### Table of volume per atom and formation energy for crystals of space group I4/mmm that contain fluorine

Please find below the volume per atom and formation energy of 8 crystals of space group I4/mmm that contain fluorine, which I calculated with PBEsol in VASP 6.6.1. The mean atomic mass follows from the formula alone and was not calculated.

| crystal | mean atomic mass (u) | volume per atom (Å³) | formation energy (eV/atom) |
|---|---|---|---|
| CsBrF | 77.27 | 29.904 | -1.9210 |
| Al2Cl5F | 31.28 | 22.250 | -1.6057 |
| Rb2MnF4 | 43.12 | 17.407 | -2.5953 |
| K2MnF4 | 29.88 | 16.198 | -2.5969 |
| Rb4SrMgZn2F12 | 40.63 | 15.275 | -2.9436 |
| Na2MnF4 | 25.27 | 14.270 | -2.4589 |
| Na3Ag2F5 | 37.97 | 13.307 | -1.9663 |
| Na2Li3F5 | 16.18 | 10.028 | -2.8209 |

In the table, CsBrF has the largest volume per atom and Na2Li3F5 the smallest volume per atom, with values of 29.904 Å³ and 10.028 Å³ respectively. The mean atomic mass and the volume per atom tend to rise together: crystals with a higher mean atomic mass mostly show a larger volume per atom. This does not hold for Rb4SrMgZn2F12 and Al2Cl5F. The mean atomic mass of Rb4SrMgZn2F12 is higher, at 40.63 u against 31.28 u, but its volume per atom is smaller, at 15.275 Å³ against 22.250 Å³. Averaged over the 3 crystals that contain sodium, the volume per atom is 12.535 Å³. For the remaining crystals it is 20.207 Å³. The series Na2MnF4 14.270 Å³, K2MnF4 16.198 Å³, Rb2MnF4 17.407 Å³ varies a single element down its group, and the volume per atom grows with each step.